Here the maximum gap near the Fermi level and maximum atomic spin moment of 6 point defects in crystals that contain nitrogen are shown. Each value was calculated in VASP, with LAK as the method.

```
crystal   crystal structure                      defect  max. gap near the Fermi level (eV)  max. spin moment of an atom (μB)
SiGeSnN4                 Pm  Ga-doped, cell of 28 atoms                                1.77                             0.364
SrSi6N8                Imm2  Ge-doped, cell of 30 atoms                                1.89                             0.254
Al3In2N5               R-3m  Ti-doped, cell of 40 atoms                                1.99                             0.891
Si3N4                 I-43d  Bi-doped, cell of 28 atoms                                2.02                             0.161
BaSi6N8                Imm2   S-doped, cell of 30 atoms                                2.87                             0.026
Al5GaN6                P31m                      20% Zn                                3.78                             0.198
```

A larger maximum gap near the Fermi level mostly goes with a smaller maximum atomic spin moment in this table, but not in every case. Not all crystals follow the trend, as Ti-doped Al3In2N5 and Ga-doped SiGeSnN4 show. The maximum gap near the Fermi level is larger for Ti-doped Al3In2N5 (1.99 eV versus 1.77 eV), but the maximum atomic spin moment of Ti-doped Al3In2N5, 0.891 μB, is larger than that of Ga-doped SiGeSnN4, 0.364 μB. The maximum gap near the Fermi level of Ti-doped Al3In2N5 (1.99 eV) is close to that of Bi-doped Si3N4 (2.02 eV). Their maximum atomic spin moment, however, differs clearly, with 0.891 μB for Ti-doped Al3In2N5 against 0.161 μB for Bi-doped Si3N4.